# Computed formation energy, effective electron mass and volume per atom of crystals that contain silver

I calculated formation energy, effective electron mass and volume per atom for 11 crystals that contain silver with PBEsol, using VASP. The results are collected in the table below.

\begin{tabular}{lrrrr}
\hline
crystal & structure & formation energy (eV/atom) & electron mass (mₑ) & volume per atom (Å³) \\
\hline
Ga2AgAuS4 & P222\_1 & -0.4486 & 0.1 & 20.8 \\
AgGaS2 & I-42d & -0.5216 & 0.1 & 20.9 \\
Al2CuAgSe4 & I-4 & -0.5820 & 0.1 & 22.7 \\
Tl2AgBiCl6 & Fm-3m & -0.8642 & 0.4 & 29.2 \\
Li3Ag3BrCl5 & P3m1 & -1.1252 & 0.3 & 18.8 \\
K3AgBr4 & Pm-3m & -1.4071 & 0.3 & 31.3 \\
Li3AgCl4 & R-3m & -1.4993 & 0.6 & 17.3 \\
CsAgF2 & P4/mmm & -1.5750 & 0.4 & 20.7 \\
ScInAg2O4 & P-3m1 & -1.7245 & 0.4 & 14.1 \\
AlAgMo2O8 & P2/c & -2.0158 & 2.9 & 11.2 \\
AlAg2F5 & P4/mmm & -2.1615 & 0.5 & 13.8 \\
\hline
\end{tabular}

The largest volume per atom in the table belongs to K3AgBr4 (31.3 Å³), the smallest to AlAgMo2O8 (11.2 Å³). Crystals with a larger volume per atom mostly have a higher formation energy as well. An exception is K3AgBr4: its volume per atom (31.3 Å³) is larger than that of Ga2AgAuS4 (20.8 Å³), yet its formation energy (−1.4071 eV/atom) is lower than that of Ga2AgAuS4 (−0.4486 eV/atom). The mean volume per atom is 15.9 Å³ for the 3 crystals that contain aluminium and 21.6 Å³ for those that do not. A pair with similar volume per atom but distinct formation energy is Ga2AgAuS4 (20.8 Å³, −0.4486 eV/atom) and CsAgF2 (20.7 Å³, −1.5750 eV/atom).